Listed below are the mean nearest-neighbour distance and density of 8 crystals that contain boron, as calculated with r2SCAN in GPAW. Of the listed quantities, only the mean atomic mass is not a calculated result, since the formula fixes it.

```
crystal  structure  mean atomic mass (u)  mean nearest-neighbour distance (Å)  density (g/cm³)
AlB2        P6/mmm                    16                                 1.95             3.18
La2BC3        Amm2                    54                                 1.78             5.00
GaB3As4      P-43m                    50                                 2.16             5.25
Fe3CoB4         Pm                    34                                 1.96             6.98
NbB      rock salt                    52                                 2.30             7.05
TaGe2B        P3m1                    84                                 2.27             8.18
NaPt3B      P6/mmm                   124                                 2.27            13.87
CeIr3B       Pm-3m                   146                                 2.30            15.78
```

Sorting by density brings out a trend: the mean nearest-neighbour distance is mostly larger where the density is higher, even if not in every case. Against this tendency, NaPt3B has a higher density than NbB (13.87 g/cm³ against 7.05 g/cm³) but a smaller mean nearest-neighbour distance (2.27 Å against 2.30 Å).